Computed layer spacing, minimum direct gap, mean nearest-neighbour distance and electron affinity for sheets that contain sulfur

The following table contains calculated values of the layer spacing, minimum direct gap, mean nearest-neighbour distance and electron affinity for 12 sheets that contain sulfur. The calculations were performed in VASP 6.6.1 with HSE06+D3.

<table>
<tr><th>crystal</th><th>form</th><th>layer spacing (Å)</th><th>minimum direct gap (eV)</th><th>mean nearest-neighbour distance (Å)</th><th>electron affinity (eV)</th></tr>
<tr><td>SiS</td><td>2 layers</td><td>7.0795</td><td>1.0</td><td>2.14</td><td>4.463</td></tr>
<tr><td>V2Pd3S8</td><td>2 layers</td><td>6.8950</td><td>2.5</td><td>2.16</td><td>5.021</td></tr>
<tr><td>SiS2</td><td>2 layers</td><td>6.0101</td><td>2.9</td><td>2.29</td><td>4.742</td></tr>
<tr><td>SbS2</td><td>4 layers</td><td>5.1967</td><td>1.7</td><td>2.30</td><td>3.422</td></tr>
<tr><td>ZrS3</td><td>2 layers</td><td>9.1378</td><td>2.0</td><td>2.32</td><td>4.582</td></tr>
<tr><td>PdPt3S8</td><td>2 layers</td><td>5.5790</td><td>1.8</td><td>2.37</td><td>5.100</td></tr>
<tr><td>InS</td><td>2 layers</td><td>8.3281</td><td>2.2</td><td>2.52</td><td>4.389</td></tr>
<tr><td>ZrHf4S10</td><td>2 layers</td><td>6.0381</td><td>2.0</td><td>2.53</td><td>5.010</td></tr>
<tr><td>Hf2TiSe4S2</td><td>2 layers</td><td>6.2374</td><td>1.0</td><td>2.55</td><td>5.133</td></tr>
<tr><td>SnS2</td><td>3 layers</td><td>6.1398</td><td>2.7</td><td>2.56</td><td>4.928</td></tr>
<tr><td>InSbS</td><td>4 layers</td><td>5.7220</td><td>2.0</td><td>2.62</td><td>3.644</td></tr>
<tr><td>As2Te2S</td><td>parallel, Te over S</td><td>9.6849</td><td>1.3</td><td>2.73</td><td>3.872</td></tr>
</table>

The mean nearest-neighbour distance ranges from 2.14 Å for SiS to 2.73 Å for As2Te2S. Comparing mean nearest-neighbour distance with electron affinity across the table does not reveal a consistent trend. SbS2 and ZrS3 have almost equal mean nearest-neighbour distances, 2.30 Å and 2.32 Å. Their electron affinities, however, are clearly different: 3.422 eV and 4.582 eV.